# Electron affinity and band gap of films that contain indium

Calculation setup: LDA, code Quantum ESPRESSO. The table gives electron affinity and band gap for 17 films that contain indium.

| crystal | crystal structure | film | electron affinity (eV) | band gap (eV) |
|---|---|---|---|---|
| ScInO3(11-20) | R3c | 10.7 Å | 4.486 | 2.356 |
| Al2In2As3P(010) | Cm | 4.1 Å | 3.933 | 1.700 |
| AlIn4As2P3(11-20) | R3m | 4.1 Å | 3.908 | 1.643 |
| AlInSbAs(11-20) | P3m1 | 4.3 Å | 3.982 | 1.527 |
| Y2Ga5In3N10(11-20) | – | 8 Å, Y at the surface | 2.735 | 1.243 |
| InSb(10-10) | wurtzite | 3.9 Å | 3.919 | 1.097 |
| Ga2In2As3P(11-20) | R3m | 8.2 Å | 4.160 | 1.058 |
| In2SbP(11-20) | P3m1 | 8.7 Å | 4.091 | 1.054 |
| Al2Ga2In2As5P(11-20) | – | 8 Å, P at the surface | 4.304 | 1.043 |
| AlGaInAs3(11-20) | – | 8 Å, As at the surface | 4.265 | 1.005 |
| Al2Ga2In2SbAs5(11-20) | – | 8 Å, Sb at the surface | 4.222 | 0.915 |
| InAlN2(11-20) | P3m1 | 4.9 Å | 4.689 | 0.712 |
| In2SbAs(110) | – | 9 Å, As at the surface | 4.309 | 0.619 |
| GaInSb2(11-20) | R3m | 8.9 Å | 4.167 | 0.598 |
| AlInCu2O4(010) | C2/m | 6.0 Å | 4.470 | 0.520 |
| In3AsP2(100) | Imm2 | 6.3 Å | 4.876 | 0.388 |
| GaIn2AsP2(010) | Imm2 | 6.1 Å | 4.762 | 0.311 |

The band gap of ScInO3(11-20) is the largest in the set (2.356 eV), and that of GaIn2AsP2(010) is the smallest (0.311 eV). Sorting by electron affinity roughly reverses the order by band gap, with a larger electron affinity usually meaning a smaller band gap. Compare ScInO3(11-20) with In2SbP(11-20): electron affinity 4.486 eV against 4.091 eV, so ScInO3(11-20) has the larger electron affinity. Its band gap, 2.356 eV, is still larger than the 1.054 eV of In2SbP(11-20). With electron affinity at 4.486 eV and 4.470 eV, ScInO3(11-20) and AlInCu2O4(010) are almost equal there, yet their band gap differs: 2.356 eV against 0.520 eV.